The table below lists the Poisson's ratio, elastic constant C33 and transverse speed of sound of 7 crystals that contain yttrium, calculated with SevenNet-0 in SevenNet. The mean atomic mass follows from the chemical formula, so it does not depend on the calculations.

| crystal | structure | mean atomic mass (u) | Poisson's ratio | C33 (GPa) | transverse speed of sound (km/s) |
|---|---|---|---|---|---|
| YSc2N3 | P-3m1 | 36.81 | 0.2680 | 327.6 | 4.63 |
| YTaGe2O8 | I-4 | 45.26 | 0.3396 | 247.5 | 3.19 |
| SmYO2F2 | R3m | 51.54 | 0.2978 | 171.8 | 3.02 |
| LaLuYAlO6 | R3 | 52.58 | 0.3283 | 200.6 | 2.96 |
| YTlO3 | R32 | 68.26 | 0.3587 | 136.2 | 2.21 |
| YFeNiPt3 | P-6m2 | 131.45 | 0.3595 | 289.8 | 1.90 |
| YScTe2 | R-3m | 97.27 | 0.3412 | 63.8 | 1.88 |

For most pairs of crystals, the one with the higher Poisson's ratio also has the higher mean atomic mass. One counterexample is YTaGe2O8, whose Poisson's ratio of 0.3396 is higher than that of SmYO2F2 (0.2978). Its mean atomic mass of 45.26 u is nevertheless lower than the 51.54 u found for SmYO2F2.